We ran HSE06@PBE calculations in GPAW 26.7.0 for 12 films with (101) faces. The table gives the resulting electron affinity, band gap and ionisation energy for each of them. For the geometry, we used structures that had already been relaxed with PBEsol.

```
crystal         crystal structure                    film  electron affinity (eV)  band gap (eV)  ionisation energy (eV)
InTlSe2(101)               I4/mcm                   5.2 Å                   3.017            2.1                    5.13
ZnGa2TeS3(101)                  –  9 Å, Te at the surface                   3.575            2.4                    5.98
HfGeO4(101)                I4_1/a                   8.8 Å                   2.411            5.1                    7.53
BeO(101)                 P4_2/mnm                  11.6 Å                   1.340            7.2                    8.59
Hf3Se2O4(101)                   –  9 Å, Se at the surface                   3.895            2.4                    6.34
In2CdSe4(101)               I-42m                  15.5 Å                   4.648            1.6                    6.28
ZrSiO4(101)                I4_1/a                  12.9 Å                   1.527            5.6                    7.17
HfO2(101)                       –   9 Å, O at the surface                   1.758            6.2                    7.96
LiMgN(101)               P4_2/mmc                   8.6 Å                   1.891            2.2                    4.04
PtS(101)                        –   9 Å, S at the surface                   4.929            1.2                    6.15
SiO2(101)                  rutile                   9.0 Å                   2.637            5.8                    8.40
ZrO2(101)                P4_2/nmc                   5.9 Å                   2.100            5.7                    7.82
```

The band gap and the electron affinity tend to move in opposite directions: where the band gap is larger, the electron affinity is usually smaller. An exception: SiO2(101) has a band gap of 5.8 eV and LiMgN(101) one of 2.2 eV, so the band gap of SiO2(101) is larger. Even so, the electron affinity of SiO2(101) (2.637 eV) is larger than that of LiMgN(101) (1.891 eV).